The following 19 crystals that contain aluminium were calculated with MACE-MPA-0 in MACE, and the table gives their elastic constant C44, elastic constant C11 and minimum optical phonon frequency.

```
crystal,structure,C44 (GPa),C11 (GPa),min. optical phonon at Γ (cm⁻¹)
SrNbAl2O6,P4/mmm,134,337,-306.9
BaHfAl2O6,P4/mmm,94,274,-181.1
TaAlPb2O6,P4/mmm,105,304,-44.1
AlIn4Sb2As3,R3m,17,81,27.9
Mn3AlPt4,Im-3m,112,174,34.6
AlInBiP,R3m,17,81,47.8
Y4AlPd4Bi,P4/m,31,105,56.0
Al5Co2PtRu2,P4mm,107,300,67.5
TiAlWC,P6_3mc,135,373,69.3
Al4NiHg,R-3m,36,137,76.7
Al3NiPtRu,P4mm,95,260,83.6
Al6C3O2,R-3m,52,236,85.8
ScAlIn2N4,R3m,94,347,90.3
AlNiCu2,P3m1,56,189,91.9
AlNi2Mo,Heusler,78,184,116.5
Al2CoNi3,P4mm,124,208,121.8
ScAlIn2N4,I-4,71,170,127.3
Ba2AlOsO6,Fm-3m,98,220,128.7
TiAlNiRh,P4mm,77,211,130.9
```

Sorting the crystals by minimum optical phonon frequency gives no systematic ordering of the elastic constant C11. ScAlIn2N4 (R3m) and AlNiCu2 have nearly the same minimum optical phonon frequency (90.3 cm⁻¹ and 91.9 cm⁻¹) but clearly different elastic constants C11 (347 GPa and 189 GPa). Averaged over the 5 crystals that contain oxygen, the minimum optical phonon frequency is −63.5 cm⁻¹, against 81.6 cm⁻¹ for the remaining crystals. At the upper end of the minimum optical phonon frequency range is TiAlNiRh with 130.9 cm⁻¹. At the lower end is SrNbAl2O6 with −306.9 cm⁻¹. Where the table lists a negative phonon frequency, that frequency is imaginary, and the corresponding structure is not stable in this form.